## Computed density, Debye temperature, shear modulus and elastic constant C33 for selected crystals that contain copper

We calculated the density, Debye temperature, shear modulus and elastic constant C33 for 14 crystals that contain copper with MACE-MPA-0 in MACE. The results are given in the table.

```
crystal	density (g/cm³)	elastic Debye temperature (K)	shear modulus (GPa)	C33 (GPa)
NiCu5O8 (R-3m)	5.8	393.4	37.7	241
CuIr (P-3m1)	15.8	338.7	92.0	311
CuScO2 (R-3m)	4.4	439.6	42.5	327
In2CuSn3 (P6_3/mmc)	6.8	143.6	11.0	51
Nb2CuRu (P4/mmm)	9.2	307.5	49.0	175
AlCuPt (P3m1)	11.0	288.8	48.4	271
Ga2CuPS2 (I-4m2)	4.2	337.1	31.2	88
Mg2AlCuS4 (I-42m)	2.7	361.1	23.5	85
Hf2FeCuO6 (R3)	8.0	345.1	44.0	196
InCu9SnSb (P4mm)	8.8	261.6	32.0	143
CoCuPt (P3m1)	13.3	331.7	73.5	306
ScCuSn2O6 (R3)	5.9	443.5	56.1	162
AlCuPt6 (P4/mmm)	17.6	281.6	75.4	286
SrMgCuP2 (P3m1)	3.7	354.9	32.8	114
```

The density was highest for AlCuPt6 and lowest for Mg2AlCuS4, with values of 17.6 g/cm³ and 2.7 g/cm³. Crystals with a higher density mostly had a higher shear modulus as well, though the tendency was not strict. This did not hold for In2CuSn3 and SrMgCuP2. Although the density was higher for In2CuSn3 (6.8 g/cm³) than for SrMgCuP2 (3.7 g/cm³), the shear modulus of In2CuSn3 (11.0 GPa) was lower than that of SrMgCuP2 (32.8 GPa). Another departure appeared when InCu9SnSb was compared with CuScO2. Although InCu9SnSb had a higher density (8.8 g/cm³ versus 4.4 g/cm³), the shear modulus we obtained for it, 32.0 GPa, was lower than that of CuScO2, which was 42.5 GPa.